## Numerical experiment: mean nearest-neighbour distance, density and formation energy of crystals that contain tin

Recorded below are the mean nearest-neighbour distance, density and formation energy of 12 crystals that contain tin. Every value was calculated with PET-OMat-S using UPET.

```
crystal         structure  mean nearest-neighbour distance (Å)  density (g/cm³)  formation energy (eV/atom)
Ti3SnC2          P6_3/mmc                                 2.26             5.92                      -0.831
Si3Sn2Pb2C3           R3m                                 2.30             6.88                       0.370
Co4GeSn            Pmc2_1                                 2.45             9.30                      -0.001
Cd2CuAg3Sn2Se8         C2                                 2.57             5.50                      -0.351
Ni3Cu3Sn2             R3m                                 2.59             9.22                      -0.052
NiCuAgSn             Pmmm                                 2.69             9.42                       0.011
Pd12Sn3Sb            Pmm2                                 2.81            11.06                      -0.467
SiSn4Pb3               Cm                                 2.81             6.32                       0.204
Sn2Pb3S5             C2/m                                 2.93             6.45                      -0.499
InSn                 C2/m                                 2.97             6.98                       0.010
Ge2Sn2Te3Se        P4/mmm                                 3.01             6.08                      -0.189
AgSn2              I4/mmm                                 3.07             7.86                       0.025
```

Ordering the crystals by formation energy does not bring the density into any recognisable order.